**Data on crystals that contain molybdenum: density and volume per atom**

The table below gives the density and volume per atom of 13 crystals that contain molybdenum, calculated with r2SCAN in GPAW 26.7.0. Unlike the other values, the mean atomic mass is fixed by the formula and was not calculated.

| crystal | mean atomic mass (u) | density (g/cm³) | volume per atom (Å³) |
|---|---|---|---|
| TaMo2Si5Ge (Cm) | 65.1 | 7.686 | 14.1 |
| WMo3 (Cmmm) | 117.9 | 12.418 | 15.8 |
| Al2Mo (Cmmm) | 50.0 | 5.508 | 15.1 |
| WMoSbAsP2 (Cm) | 89.7 | 8.696 | 17.1 |
| MoGe (P2_13) | 84.3 | 9.125 | 15.3 |
| NbMoN (P4/nmm) | 67.6 | 9.053 | 12.4 |
| Mo3B2C (Amm2) | 53.6 | 8.124 | 11.0 |
| Ta3MoC4 (Pm-3m) | 85.9 | 13.036 | 10.9 |
| ZrMoN2 (P3m1) | 53.8 | 8.043 | 11.1 |
| GaMo2C (P6_3/mmc) | 68.4 | 8.598 | 13.2 |
| TiAl4Mo (P2/c) | 42.0 | 4.481 | 15.6 |
| NbMo3N4 (P-6m2) | 54.6 | 8.898 | 10.2 |
| HfMo2N3 (P6_3/mmc) | 68.7 | 10.786 | 10.6 |

On the whole, a higher density goes with a higher mean atomic mass. The tendency does not hold for HfMo2N3 and WMoSbAsP2. Here the crystal with the higher density, HfMo2N3 (10.786 g/cm³ against 8.696 g/cm³), has the lower mean atomic mass (68.7 u against 89.7 u). WMoSbAsP2 is less dense than HfMo2N3 even though its atoms weigh more on average. Each atom occupies more space (17.1 Å³ compared with 10.6 Å³), and as density is the mean atomic mass over the volume per atom, this is what decides it. The highest density in the table belongs to Ta3MoC4, at 13.036 g/cm³, and the lowest to TiAl4Mo, at 4.481 g/cm³.